**Computed minimum direct gap and electron affinity for films that contain zinc**

The minimum direct gap and electron affinity in this table rest on calculations with r2SCAN+D4 in the unnamed code and cover 9 films that contain zinc. The crystal structures come from an earlier relaxation with a different method, r2SCAN.

| crystal | crystal structure | film | minimum direct gap (eV) | electron affinity (eV) |
|---|---|---|---|---|
| MgZnSe2(11-20) | P3m1 | 6.2 Å | 3.1 | 3.2 |
| Zn2BeSe2S(11-20) | P3m1 | 7.6 Å | 3.0 | 3.1 |
| ZnHgTeSe(11-20) | P3m1 | 8.5 Å | 1.5 | 4.0 |
| MgZn3Cd2O6(10-10) | P31m | 15.3 Å | 1.4 | 4.4 |
| MgZn4S5(100) | Imm2 | 5.7 Å | 3.1 | 3.2 |
| MgZn2Cd3O6(10-10) | P31m | 10.1 Å | 1.3 | 4.6 |
| ZnSe(11-20) | wurtzite | 6.1 Å | 2.8 | 3.4 |
| HgZnTe2(11-20) | R3m | 11.1 Å | 1.2 | 4.0 |
| ZnCd2S3(100) | C2 | 12.0 Å | 2.2 | 4.1 |

The table shows a tendency for the minimum direct gap to be smaller when the electron affinity is larger. MgZn3Cd2O6(10-10) runs against this trend. Its electron affinity is larger than that of HgZnTe2(11-20) (4.4 eV against 4.0 eV), yet its minimum direct gap is larger (1.4 eV against 1.2 eV).